### Calculated density of states near the Fermi level and Fermi velocity for crystals that contain lanthanum

Here are 17 crystals that contain lanthanum with their density of states near the Fermi level and Fermi velocity. The values come from PBE calculations run in Quantum ESPRESSO.

<table>
<tr><th>crystal</th><th>structure</th><th>DOS within 0.2 eV of the Fermi level (states/eV per atom)</th><th>mean Fermi velocity (×10⁵ m/s)</th></tr>
<tr><td>La2CdSn</td><td>Amm2</td><td>1.330</td><td>1.830</td></tr>
<tr><td>La2CdGe</td><td>Amm2</td><td>1.129</td><td>1.996</td></tr>
<tr><td>LaSc3</td><td>Fm-3m</td><td>1.640</td><td>2.343</td></tr>
<tr><td>La2GaCd</td><td>Amm2</td><td>1.040</td><td>2.463</td></tr>
<tr><td>La3In</td><td>Cu3Au type</td><td>1.484</td><td>2.784</td></tr>
<tr><td>LaNiC2</td><td>Amm2</td><td>0.514</td><td>2.894</td></tr>
<tr><td>La2ZnAg</td><td>P4/mmm</td><td>1.061</td><td>3.034</td></tr>
<tr><td>LiLaAg</td><td>P-6m2</td><td>0.963</td><td>3.198</td></tr>
<tr><td>LaY</td><td>R-3m</td><td>1.284</td><td>3.289</td></tr>
<tr><td>La2ZnAu</td><td>P4/mmm</td><td>0.938</td><td>3.352</td></tr>
<tr><td>La2ZnPt</td><td>P4/mmm</td><td>0.920</td><td>3.893</td></tr>
<tr><td>LaYMgOs</td><td>F-43m</td><td>0.743</td><td>4.220</td></tr>
<tr><td>LaAg</td><td>CsCl type</td><td>1.079</td><td>4.492</td></tr>
<tr><td>LaPbP</td><td>P-6m2</td><td>0.542</td><td>5.075</td></tr>
<tr><td>LaCu2</td><td>P6/mmm</td><td>0.638</td><td>5.252</td></tr>
<tr><td>LaMg3</td><td>Fm-3m</td><td>0.518</td><td>5.449</td></tr>
<tr><td>LaC2</td><td>I4/mmm</td><td>0.345</td><td>7.210</td></tr>
</table>

There is a rough inverse trend. A higher Fermi velocity usually comes with a lower density of states near the Fermi level. LaAg and LaNiC2 go against this. LaAg has the higher Fermi velocity of the two (4.492 ×10⁵ m/s against 2.894 ×10⁵ m/s), yet its density of states near the Fermi level is higher: 1.079 states/eV per atom against 0.514 states/eV per atom. The 3 crystals that contain cadmium have a mean Fermi velocity of 2.096 ×10⁵ m/s, the others one of 4.035 ×10⁵ m/s. LaC2 has the highest Fermi velocity in the table at 7.210 ×10⁵ m/s, and La2CdSn the lowest at 1.830 ×10⁵ m/s.